The table lists the density of states near the Fermi level, surface energy and maximum atomic spin moment of 9 films with (10-10) faces, calculated with PBE in SIESTA.

| crystal | crystal structure | film | DOS within 0.2 eV of the Fermi level (states/eV per atom) | surface energy (J/m²) | max. spin moment of an atom (μB) |
|---|---|---|---|---|---|
| MnCrSe2(10-10) | P-3m1 | 6.6 Å | 0.6 | 0.52 | 4.2 |
| FeSe(10-10) | wurtzite | 13.5 Å | 1.2 | −0.18 | 3.2 |
| NbMnP2(10-10) | P-3m1 | 11.5 Å | 0.6 | 1.43 | 3.2 |
| FeGe(10-10) | P6/mmm | 10.0 Å | 0.7 | 1.48 | 2.4 |
| CoPd(10-10) | R-3m | 6.2 Å | 1.3 | 1.77 | 2.0 |
| CoIr(10-10) | NiAs type | 6.9 Å | 1.5 | 2.68 | 1.9 |
| NiPd(10-10) | P-3m1 | 9.3 Å | 1.6 | 1.47 | 0.8 |
| Ni(10-10) | hcp | 4.3 Å | 2.1 | 2.43 | 0.7 |
| CoGe2(10-10) | CdI2 type | 5.3 Å | 0.8 | 0.42 | 0.6 |

A larger maximum atomic spin moment generally goes with a lower density of states near the Fermi level. An exception: CoIr(10-10), with a larger maximum atomic spin moment than CoGe2(10-10) (1.9 μB against 0.6 μB), has a density of states near the Fermi level of 1.5 states/eV per atom, which is higher than the 0.8 states/eV per atom of CoGe2(10-10). The maximum atomic spin moment ranges from 0.6 μB for CoGe2(10-10) to 4.2 μB for MnCrSe2(10-10).